The table lists the surface energy and mean nearest-neighbour distance of 14 films with (10-10) faces, calculated with PBE in the unnamed plane-wave code.

| crystal | crystal structure | film | surface energy (J/m²) | mean nearest-neighbour distance (Å) |
|---|---|---|---|---|
| InSn(10-10) | NiAs type | 12.0 Å | 0.272 | 3.064 |
| AuSn(10-10) | NiAs type | 15.3 Å | 0.510 | 2.844 |
| CdTe(10-10) | wurtzite | 16.1 Å | 0.178 | 2.826 |
| Pd(10-10) | hcp | 19.2 Å | 1.349 | 2.740 |
| CrSb(10-10) | NiAs type | 10.4 Å | 0.912 | 2.725 |
| TaW2(10-10) | CdI2 type | 11.8 Å | 3.333 | 2.667 |
| HfOs2(10-10) | P6_3/mmc | 9.0 Å | 2.782 | 2.641 |
| GaP(10-10) | wurtzite | 13.5 Å | 0.645 | 2.349 |
| HfNbAlC(10-10) | P-3m1 | 5.5 Å | 2.393 | 2.318 |
| MoN(10-10) | P6_3/mmc | 9.9 Å | 1.891 | 2.129 |
| Ta2NbC3(10-10) | P-3m1 | 8.2 Å | 3.230 | 2.090 |
| ZrTi2C3(10-10) | P-3m1 | 8.2 Å | 3.821 | 2.084 |
| ZrTa2N3(10-10) | P-62m | 9.2 Å | 2.782 | 2.074 |
| ReB2(10-10) | P6_3/mmc | 10.1 Å | 3.197 | 1.922 |

The surface energy is highest for ZrTi2C3(10-10) and lowest for CdTe(10-10), at 3.821 J/m² and 0.178 J/m². As a rule, where the mean nearest-neighbour distance is larger, the surface energy is lower. Compare TaW2(10-10) with MoN(10-10): mean nearest-neighbour distance 2.667 Å against 2.129 Å, surface energy 3.333 J/m² against 1.891 J/m². The mean nearest-neighbour distance of TaW2(10-10) is larger, and still its surface energy is higher.